## Calculated band gap and formation energy of crystals that contain barium

Below are calculated values of the band gap and formation energy for 10 crystals that contain barium. The method is PBEsol, and the program is Quantum ESPRESSO. The column with the mean atomic mass is not a computed result. It is derived from the formula. These calculations do not show whether all of these crystals can be made. Some exist only on paper.

| crystal | structure | band gap (eV) | formation energy (eV/atom) | mean atomic mass (u) |
|---|---|---|---|---|
| BaCaF4 | R-3m | 6.4 | -3.87 | 42.23 |
| BaSiO3 | P2_12_12_1 | 4.7 | -3.04 | 42.68 |
| Ba2TaGaO6 | Fm-3m | 4.0 | -2.84 | 62.13 |
| BaSrTiSnO6 | I-4 | 3.1 | -2.77 | 48.75 |
| BaNaHfBiO6 | F-43m | 1.4 | -2.26 | 64.38 |
| BaSrCu4O4 | I-4m2 | 1.6 | -1.38 | 54.31 |
| Ba2NbSbTe6 | P-3m1 | 0.0 | -0.69 | 125.49 |
| BaNi2As2 | I4/mmm | 0.0 | -0.67 | 80.91 |
| BaGaGeH | P3m1 | 0.1 | -0.56 | 70.17 |
| BaSi2 | I4_1/amd | 0.0 | -0.40 | 64.50 |

In most cases, a larger band gap goes with a lower formation energy. The tendency fails for BaGaGeH and Ba2NbSbTe6. Of the two, BaGaGeH has the larger band gap, with 0.1 eV against 0.0 eV. But the formation energy of BaGaGeH is higher: -0.56 eV/atom against -0.69 eV/atom. Of all crystals in the table, BaSi2 has the highest formation energy, at -0.40 eV/atom. The lowest formation energy belongs to BaCaF4, at -3.87 eV/atom. The formation energy averages -2.46 eV/atom over the 5 crystals that contain oxygen. Over the rest it averages -1.24 eV/atom.